Each row of the table is one of 15 crystals of space group P3m1 that contain nitrogen. The columns give the elastic constant C13, bulk modulus and lattice parameter a. All entries were obtained with MACE-MPA-0+D3(BJ) in MACE. The results do not establish that all of these crystals can be made. Several may exist only on paper.

| crystal | C13 (GPa) | bulk modulus (GPa) | a (Å) |
|---|---|---|---|
| AlBN2 | 89 | 231.6 | 2.847 |
| ScAlInN3 | 115 | 221.3 | 3.131 |
| GaAlN2 | 78 | 178.5 | 3.141 |
| AlGa2N3 | 68 | 171.6 | 3.151 |
| Al4GaInN6 | 87 | 171.1 | 3.179 |
| YScAlN3 | 89 | 193.3 | 3.188 |
| MgGeN2 | 74 | 136.0 | 3.245 |
| Ga2BiN3 | 73 | 133.3 | 3.291 |
| InAlN2 | 89 | 160.6 | 3.292 |
| Al2GaIn3N6 | 85 | 141.9 | 3.327 |
| YScInN3 | 90 | 174.0 | 3.337 |
| Al2PN | 92 | 123.8 | 3.439 |
| GaIn5N6 | 81 | 125.2 | 3.504 |
| AlGaPN | 58 | 93.1 | 3.520 |
| Ga6As5N | 47 | 75.9 | 3.892 |

In most pairs of crystals, the one with the larger lattice parameter a has the lower bulk modulus. An exception appears with YScInN3 and MgGeN2. With 3.337 Å, YScInN3 has the larger lattice parameter a, while MgGeN2 has 3.245 Å. The bulk modulus of YScInN3, 174.0 GPa, is higher than the 136.0 GPa of MgGeN2. Taken together, the 3 crystals that contain scandium average 196.2 GPa in bulk modulus. The remaining crystals average 145.2 GPa. Sorted by bulk modulus, the table starts with Ga6As5N at 75.9 GPa. It ends with AlBN2 at 231.6 GPa.